Table of minimum direct gaps for crystals of four elements

Here are minimum direct gaps for 13 crystals of four elements. The calculations used PBEsol+D3(BJ) and were carried out in SIESTA. The structures used here come from an earlier relaxation with PBE+D3(BJ). The mean atomic mass follows directly from the formula of each crystal.

```
crystal             minimum direct gap (eV)  mean atomic mass (u)
Al2B4P3N3 (Amm2)                       1.27                 19.35
In2B4P3N3 (Amm2)                       0.63                 33.99
As4Se3SI4 (Pm)                         1.11                 89.69
LuTlAsCl (R3m)                         2.29                122.43
BiSbTe2Se (P2_1/m)                     0.30                132.98
In8TeSe6S (R3m)                        0.28                 97.00
Sb4Se3SI4 (Pm)                         1.32                105.30
In6TeSe4S (Cm)                         0.80                 97.04
Ga2B4P3N3 (Amm2)                       1.11                 26.47
In4Te2SeS (P3m1)                       0.18                103.19
GeSnBi4Te8 (Cm)                        0.22                146.29
Bi4Se3SI4 (Pm)                         1.46                134.37
BiSbTeSe2 (P2/m)                       0.32                123.26
```

The minimum direct gap ranges from 0.18 eV for In4Te2SeS to 2.29 eV for LuTlAsCl. The mean atomic mass does not follow the minimum direct gap in any clear way here.